The table we put together listed the minimum optical phonon frequency and maximum zone-centre phonon frequency without LO shift of 15 crystals that contain fluorine, all calculated with PET-OMat-S in UPET 0.3.1.

| crystal | structure | min. optical phonon at Γ (cm⁻¹) | max. phonon at Γ, no LO shift (cm⁻¹) |
|---|---|---|---|
| BaF2 | fluorite | 172 | 236 |
| BaClF | P4/nmm | 77 | 270 |
| SrF2 | fluorite | 199 | 271 |
| CaF2 | fluorite | 235 | 306 |
| CsSrF3 | cubic perovskite | 39 | 323 |
| CsCaF3 | cubic perovskite | 86 | 333 |
| SrAgOF | P4/nmm | -143 | 361 |
| ZnCdF4 | I4_1/a | 63 | 454 |
| Sr2Ti2Sb2OF2 | I4/mmm | 68 | 474 |
| Li3CoF6 | R-3 | 112 | 548 |
| V3C2F | P-4m2 | 108 | 553 |
| NiWF6 | R-3 | 101 | 624 |
| K4MnPtF12 | R-3m | -35 | 632 |
| Li4CoF7 | F-43m | 74 | 679 |
| BaHF | half-Heusler | 174 | 702 |

Here minimum optical phonon frequency did not follow maximum zone-centre phonon frequency without LO shift in either direction in any clear way. The highest minimum optical phonon frequency in the table belonged to CaF2 (235 cm⁻¹), and the lowest minimum optical phonon frequency belonged to SrAgOF (-143 cm⁻¹). In the series CaF2 235 cm⁻¹, SrF2 199 cm⁻¹, BaF2 172 cm⁻¹, where only one element changed down a group, the minimum optical phonon frequency went down each time.

In the table we put up, a negative frequency stood for an imaginary one, and that meant the structure was not stable in this form.